Crystals of space group P3m1: net spin moment per atom, volume per atom and formation energy

This report covers 10 crystals of space group P3m1. Their net spin moment per atom, volume per atom and formation energy were obtained from PBEsol calculations carried out with VASP 6.6.1.

```
crystal,net moment per atom (μB),volume per atom (Å³),formation energy (eV/atom)
Mn5HgTe4Se2,2.0,29.16,0.03
Zn2Co2TeSeO2,0.7,16.50,-0.29
LaNdO3,0.6,15.30,-3.45
MnCoPt2,1.4,13.60,0.05
FePd,1.6,13.26,0.05
CeScO3,0.2,12.96,-3.38
Al2CoNi,0.3,12.57,-0.12
GdScO3,1.4,12.44,-3.52
Zn5NiO6,0.2,11.71,-1.32
Co6Ni2SiGe3,0.0,10.98,-0.29
```

A larger volume per atom is usually found in the crystals with a larger net spin moment per atom, although not in every case. Compare FePd with Zn2Co2TeSeO2. Although FePd has a larger net spin moment per atom (1.6 μB versus 0.7 μB), its volume per atom is smaller (13.26 Å³ versus 16.50 Å³). The largest net spin moment per atom belongs to Mn5HgTe4Se2 (2.0 μB), the smallest net spin moment per atom to Co6Ni2SiGe3 (0.0 μB). Of the crystals in the table, 3 contain nickel. Their mean net spin moment per atom is 0.2 μB, while the others have a mean of 1.1 μB.